Computed ionisation energy, band gap and electron affinity for sheets that contain chlorine

For this sheet I ran HSEsol calculations in VASP on 6 sheets that contain chlorine. The table gives the resulting ionisation energy, band gap and electron affinity. All structures were first relaxed with PBE+D3(BJ), and I used them as they were.

```
crystal                    form  ionisation energy (eV)  band gap (eV)  electron affinity (eV)
ZrTiN2Cl2              2 layers                     7.3           2.02                    5.29
ZrNCl              single layer                     7.4           2.89                    4.50
NaBiCl4                2 layers                     8.3           3.64                    4.67
CdHgCl4                2 layers                     8.6           3.76                    4.84
TiCdCl6                2 layers                     8.7           3.27                    5.47
MgCl2      parallel, Cl over Cl                     9.2           7.22                    2.01
```

Among these crystals, the band gap of MgCl2 is largest, at 7.22 eV, while that of ZrTiN2Cl2 is smallest, at 2.02 eV. Crystals with a larger band gap mostly have a higher ionisation energy as well. I note an exception in NaBiCl4 and TiCdCl6: NaBiCl4 has the larger band gap (3.64 eV, against 3.27 eV for TiCdCl6), while its ionisation energy of 8.3 eV is lower than the 8.7 eV of TiCdCl6.